### Computed ionisation energy and band gap for a set of films that contain magnesium

For 12 films that contain magnesium, the table reports the ionisation energy and band gap. All entries come from PBE0@PBE calculations that we run in GPAW 26.7.0. The geometries stem from an earlier relaxation at the r2SCAN level.

```
crystal             crystal structure    film  ionisation energy (eV)  band gap (eV)
Mg3SnPb2Se6(010)                 C2/m  12.4 Å                   4.973          2.008
Mg5Te3Se2(100)                   C2/m  13.7 Å                   6.049          2.637
Mg3P2(111)                      Pn-3m  13.9 Å                   4.998          2.707
Mg3Zn2CdTe6(10-10)               P31m  20.1 Å                   6.338          3.150
MgCdSeS(11-20)                   P3m1  12.5 Å                   6.866          3.442
Mg4PBr5(10-10)                  P-62m  20.4 Å                   6.492          3.770
MgZnSe2(11-20)                   P3m1  10.4 Å                   6.979          3.963
MgTe(11-20)                  wurtzite  11.4 Å                   6.709          4.110
MgSb2O6(100)                 P4_2/mnm   9.5 Å                   9.942          4.227
MgO(110)                    rock salt  10.4 Å                   6.372          4.448
MgBeSe2(11-20)                   P3m1   5.8 Å                   6.873          4.484
Mg3Se2S(11-20)                   P3m1   8.3 Å                   7.286          4.574
```

The band gap and the ionisation energy follow a common trend: where the band gap is larger, the ionisation energy is usually higher too. MgO(110) and MgCdSeS(11-20) illustrate a departure: the band gap is 4.448 eV for MgO(110) and 3.442 eV for MgCdSeS(11-20), but the ionisation energy of MgO(110) (6.372 eV) is lower than that of MgCdSeS(11-20) (6.866 eV). The highest ionisation energy belongs to MgSb2O6(100) (9.942 eV) and the lowest ionisation energy to Mg3SnPb2Se6(010) (4.973 eV).